# The maximum zone-centre phonon frequency without LO shift and Young's modulus of crystals that contain tungsten from calculation

For each of 14 crystals that contain tungsten, the table gives the maximum zone-centre phonon frequency without LO shift and Young's modulus as calculated with MACE-MPA-0 in MACE 0.3.16.

| crystal | structure | max. phonon at Γ, no LO shift (cm⁻¹) | Young's modulus (GPa) |
|---|---|---|---|
| VWSi4 | I4_1/amd | 385.38 | 376.9 |
| NaW2S4 | P2/m | 376.41 | 75.6 |
| Li2ZrWO6 | R3 | 877.58 | 179.6 |
| NbVWSi6 | Fmm2 | 401.01 | 356.9 |
| Ta3WSi8 | Immm | 368.31 | 340.3 |
| TiNbW3N5 | P3m1 | 575.89 | 474.2 |
| WMoSiC | P3m1 | 505.00 | 229.5 |
| Ba2CaWO6 | Fm-3m | 800.24 | 152.6 |
| HfWMo2N4 | P3m1 | 565.03 | 414.6 |
| NiW3 | Cu3Au type | 155.41 | 205.7 |
| VW2Mo3C6 | P3m1 | 651.06 | 489.1 |
| AlW7 | Cmmm | 301.07 | 312.6 |
| WMoO6 | Cmmm | 988.38 | 229.6 |
| TaCrWP3 | P3m1 | 288.10 | 269.8 |

At the top of the maximum zone-centre phonon frequency without LO shift range is WMoO6 with 988.38 cm⁻¹, and at the bottom is NiW3 with 155.41 cm⁻¹. There is no clear trend linking the maximum zone-centre phonon frequency without LO shift to the Young's modulus in these results. I split the table into the 3 crystals that contain oxygen and the others. The mean maximum zone-centre phonon frequency without LO shift is 888.73 cm⁻¹ in the first group and 415.70 cm⁻¹ in the second.